## Density, formation energy and mean nearest-neighbour distance in a set of crystals that contain tellurium

In this example we look at 6 crystals that contain tellurium. For each of them the table gives the density, formation energy and mean nearest-neighbour distance, all calculated with PET-OMat-S using UPET 0.3.1.

| crystal | structure | density (g/cm³) | formation energy (eV/atom) | mean nearest-neighbour distance (Å) |
|---|---|---|---|---|
| Mg2Cd2TeSe3 | Cm | 4.4 | −0.86 | 2.65 |
| Ag2As2Te2SeS3 | Cm | 4.7 | 0.02 | 2.46 |
| Zn2CdHg2Te5 | Imm2 | 6.3 | −0.33 | 2.78 |
| ZrPbTe3 | P6_3/mmc | 6.8 | −0.39 | 3.07 |
| SnBi2Te4 | I-4m2 | 6.9 | −0.14 | 3.12 |
| NiSnTe2 | R-3m | 7.4 | −0.13 | 2.79 |

Reading down the column, we find that the mean nearest-neighbour distance is largest for SnBi2Te4, at 3.12 Å, and smallest for Ag2As2Te2SeS3, at 2.46 Å. As a rule of thumb for this table, a higher density mostly comes with a larger mean nearest-neighbour distance, even if not every pair of crystals follows it. The comparison of Ag2As2Te2SeS3 with Mg2Cd2TeSe3 goes against the trend. Although Ag2As2Te2SeS3 has the higher density of the two, 4.7 g/cm³ rather than 4.4 g/cm³, its mean nearest-neighbour distance is smaller: 2.46 Å against 2.65 Å. A calculation of this kind does not reveal whether each crystal can be made in practice, and some of the crystals here exist only on paper.